Below you will find 8 crystals of space group Amm2. Their density and formation energy were computed with r2SCAN in the unnamed plane-wave code. The mean atomic mass does not come out of the calculations but follows from the chemical formula.

| crystal | density (g/cm³) | formation energy (eV/atom) | mean atomic mass (u) |
|---|---|---|---|
| Ta5Mo3N8 | 13.0 | −0.89 | 81.5 |
| Ge3SnPb3C | 7.3 | 0.58 | 121.3 |
| Ni2CuAu3Sn2 | 12.5 | 0.04 | 126.2 |
| YScInN3 | 5.3 | −1.28 | 48.5 |
| Ti2TaPd3Ge3 | 9.6 | −0.60 | 90.4 |
| RhRu11 | 12.4 | −0.01 | 101.2 |
| Zn4SeS3 | 4.5 | −0.95 | 54.6 |
| ZrHfTi2Si8 | 5.3 | −0.57 | 49.2 |

If you compare pairs of crystals, the one with the higher formation energy mostly also has the higher mean atomic mass. Not every pair follows this. For ZrHfTi2Si8 the formation energy is −0.57 eV/atom and the mean atomic mass is 49.2 u. For Ta5Mo3N8 they are −0.89 eV/atom and 81.5 u. So the higher formation energy here comes with the lower mean atomic mass. Among these crystals, Ge3SnPb3C has the highest formation energy (0.58 eV/atom) and YScInN3 the lowest (−1.28 eV/atom).